## Crystals that contain mercury: calculated volume per atom and density

Using the unnamed code with PBE, I obtained volume per atom and density for 9 crystals that contain mercury. These are listed in the table. Unlike the other values, the mean atomic mass follows from the formula alone.

\begin{tabular}{lrrr}
\hline
crystal & mean atomic mass (u) & volume per atom (Å³) & density (g/cm³) \\
\hline
Rb2Tl4HgSn (I-42m) & 163.47 & 37.6 & 7.2 \\
HgTe (P6\_3/mmc) & 164.09 & 37.6 & 7.3 \\
Hg3PdBr3Cl2 (P4/mmm) & 113.20 & 34.0 & 5.5 \\
HgSb3 (Fm-3m) & 141.47 & 27.0 & 8.7 \\
MnHg (CsCl type) & 127.76 & 18.3 & 11.6 \\
Cd2Hg3O5 (C2/m) & 90.66 & 14.4 & 10.5 \\
Hg2H3 (Pm-3m) & 80.84 & 13.1 & 10.2 \\
Na2HgH4 (F-43m) & 35.80 & 13.0 & 4.6 \\
NaBe6Hg (Fm-3m) & 34.71 & 11.8 & 4.9 \\
\hline
\end{tabular}

Sorting by volume per atom shows a tendency: the crystals with a larger volume per atom mostly have a higher mean atomic mass. An exception is Hg3PdBr3Cl2: its volume per atom (34.0 Å³) is larger than that of HgSb3 (27.0 Å³), yet its mean atomic mass (113.20 u) is lower than that of HgSb3 (141.47 u).